# Calculated band gaps of crystals of two elements

The band gaps of 8 crystals of two elements were calculated with BEEF-vdW in VASP 6.6.1, and the results are collected in the following table. The calculations were done on structures relaxed beforehand with a separate method, HSE06. Only the mean atomic mass does not stem from the calculations, since the formula already determines it.

```json
[
  {"crystal": "SiN2 (Pa-3)", "band gap (eV)": 5.492, "mean atomic mass (u)": 18.7},
  {"crystal": "SiO2 (P6_3/mmc)", "band gap (eV)": 4.936, "mean atomic mass (u)": 20.0},
  {"crystal": "TiO2 (P6_3/mmc)", "band gap (eV)": 3.381, "mean atomic mass (u)": 26.6},
  {"crystal": "SiC (P6_3mc)", "band gap (eV)": 2.424, "mean atomic mass (u)": 20.0},
  {"crystal": "GeC (P6_3mc)", "band gap (eV)": 2.325, "mean atomic mass (u)": 42.3},
  {"crystal": "SnO2 (Pbcn)", "band gap (eV)": 1.549, "mean atomic mass (u)": 50.2},
  {"crystal": "Mg3N2 (R-3c)", "band gap (eV)": 1.381, "mean atomic mass (u)": 20.2},
  {"crystal": "In2S3 (R-3c)", "band gap (eV)": 0.589, "mean atomic mass (u)": 65.2}
]
```

The band gap is largest for SiN2, at 5.492 eV, and smallest for In2S3, at 0.589 eV. There is a general tendency for the band gap to be smaller in crystals whose mean atomic mass is higher, even if not every pair follows it. GeC and Mg3N2 go against this tendency. GeC has the higher mean atomic mass (42.3 u against 20.2 u), yet its band gap is larger: 2.325 eV against 1.381 eV. Although the mean atomic mass of SiO2 (20.0 u) is close to that of Mg3N2 (20.2 u), the two crystals differ clearly in band gap, with 4.936 eV and 1.381 eV.